For 7 crystals that contain silicon, the table lists mean nearest-neighbour distance and formation energy. These are calculated values, obtained with PBEsol in the unnamed plane-wave code. Unlike the other values, the mean atomic mass does not depend on the calculations, only on the formula.

```
crystal	mean nearest-neighbour distance (Å)	formation energy (eV/atom)	mean atomic mass (u)
SiGeO4 (C2)	1.65	-2.25	27.45
Ti3Si (P4_2/n)	2.55	-0.54	42.92
Co2Pd3Si10 (I4/mmm)	2.38	-0.41	47.87
CuAgSi (P6_3/mmc)	2.54	0.14	66.50
NiPd3Si3Ge (Pm)	2.38	-0.56	66.85
Ta5V2SiC6 (R3m)	2.18	-0.59	79.06
WSi2 (P6/mmm)	2.51	0.24	80.00
```

In most cases a larger mean nearest-neighbour distance goes with a higher formation energy, although there are exceptions. The trend breaks down for Ti3Si and WSi2. Although Ti3Si has the larger mean nearest-neighbour distance of the two (2.55 Å and 2.51 Å), its formation energy is lower than that of WSi2 (−0.54 eV/atom and 0.24 eV/atom).